Maximum atomic spin moment, bulk modulus and Poisson's ratio of crystals that contain titanium

The following table gives maximum atomic spin moment, bulk modulus and Poisson's ratio for 7 crystals that contain titanium, as calculated by the unnamed code at the PBE level.

| crystal | structure | max. spin moment of an atom (μB) | bulk modulus (GPa) | Poisson's ratio |
|---|---|---|---|---|
| Ti2MnRu | P4/mmm | 0.7 | 190.33 | 0.3032 |
| Ti2MnFe | P4/mmm | 0.7 | 180.79 | 0.2991 |
| TiNbV2O8 | C2/m | 1.1 | 206.59 | 0.2948 |
| Ti2CoSi | F-43m | 1.3 | 155.25 | 0.3345 |
| HfTiNi2O6 | R3 | 1.5 | 164.51 | 0.3150 |
| Ti2CoNiO6 | R3 | 2.4 | 178.84 | 0.3296 |
| TiMnO3 | R-3 | 4.0 | 158.74 | 0.3345 |

The largest value of bulk modulus belongs to TiNbV2O8 (206.59 GPa), the smallest to Ti2CoSi (155.25 GPa). In most cases, the higher the bulk modulus, the lower the Poisson's ratio. Ti2MnRu and Ti2MnFe do not follow this tendency. The bulk modulus of Ti2MnRu is higher (190.33 GPa vs. 180.79 GPa), yet its Poisson's ratio is higher than that of Ti2MnFe (0.3032 vs. 0.2991).